Calculated with MACE-MPA-0 in MACE 0.3.16, the longitudinal speed of sound and elastic constant C11 of 12 crystals that contain silver are collected in the table below. Not all of these crystals are necessarily makeable, and calculations like these cannot tell. Some exist only on paper.

| crystal | structure | longitudinal speed of sound (km/s) | C11 (GPa) |
|---|---|---|---|
| AgSn3 | P-6m2 | 2.68 | 52.8 |
| Tl2CuAgS4 | I-4 | 3.33 | 59.3 |
| GaAgSe2 | I-42d | 3.53 | 63.9 |
| Ag3SbO4 | P-43n | 3.56 | 93.8 |
| InAgPt2 | P4/mmm | 3.78 | 205.4 |
| MnIn2AgS4 | I-42m | 3.83 | 59.0 |
| Ni3Ag3Sn2 | P-6m2 | 3.86 | 132.3 |
| CuAg | R-3m | 4.00 | 163.5 |
| TiCuAgRu | P4mm | 4.05 | 147.3 |
| TiAlAg | P3m1 | 4.65 | 136.8 |
| Al3CuAg | R3m | 4.86 | 120.5 |
| AlCo2Ag | P-6m2 | 5.12 | 225.7 |

Where the longitudinal speed of sound is higher, the elastic constant C11 is usually higher too. Compare Al3CuAg with InAgPt2: the longitudinal speed of sound is 4.86 km/s against 3.78 km/s, while the elastic constant C11 is 120.5 GPa against 205.4 GPa, so Al3CuAg has the lower elastic constant C11 despite the higher longitudinal speed of sound.

For InAgPt2, the longitudinal speed of sound is 3.78 km/s and the elastic constant C11 205.4 GPa. For MnIn2AgS4, these are 3.83 km/s and 59.0 GPa, close in the first but not in the second. The highest elastic constant C11 in the table belongs to AlCo2Ag, at 225.7 GPa, and the lowest to AgSn3, at 52.8 GPa.